Results for crystals that contain nitrogen: Young's modulus, elastic constant C13, longitudinal speed of sound and Debye temperature

Below, the Young's modulus, elastic constant C13, longitudinal speed of sound and Debye temperature are listed for 8 crystals that contain nitrogen. These values were obtained from calculations with SevenNet-l3i5 in SevenNet.

| crystal | structure | Young's modulus (GPa) | C13 (GPa) | longitudinal speed of sound (km/s) | elastic Debye temperature (K) |
|---|---|---|---|---|---|
| Sc2AlN3 | P-3m1 | 267 | 92.9 | 9.0 | 756 |
| Nb2AlCN2 | I4mm | 298 | 199.5 | 8.0 | 627 |
| Sc2InN3 | P-3m1 | 250 | 100.0 | 7.4 | 603 |
| Sc2GaN3 | P-3m1 | 208 | 95.3 | 7.6 | 591 |
| TiMoN2 | P-3m1 | 229 | 160.5 | 7.4 | 536 |
| YInN2 | R-3m | 198 | 97.5 | 6.2 | 457 |
| Hf4Al2CN | P-3m1 | 162 | 100.1 | 4.7 | 326 |
| Ga2InAs2N | P3m1 | 34 | 48.7 | 3.8 | 180 |

Where the Young's modulus is higher, the Debye temperature is mostly higher too. Against this tendency, Nb2AlCN2 has a higher Young's modulus than Sc2AlN3 (298 GPa against 267 GPa) and still a lower Debye temperature (627 K against 756 K). The mean Young's modulus is 161 GPa among the 3 crystals that contain indium and 233 GPa among the others. The highest Young's modulus in the table is found for Nb2AlCN2 (298 GPa), and the lowest for Ga2InAs2N (34 GPa). When one element is exchanged for heavier members of the same group, as in Sc2AlN3 267 GPa, Sc2GaN3 208 GPa, Sc2InN3 250 GPa, the Young's modulus does not rise or fall throughout.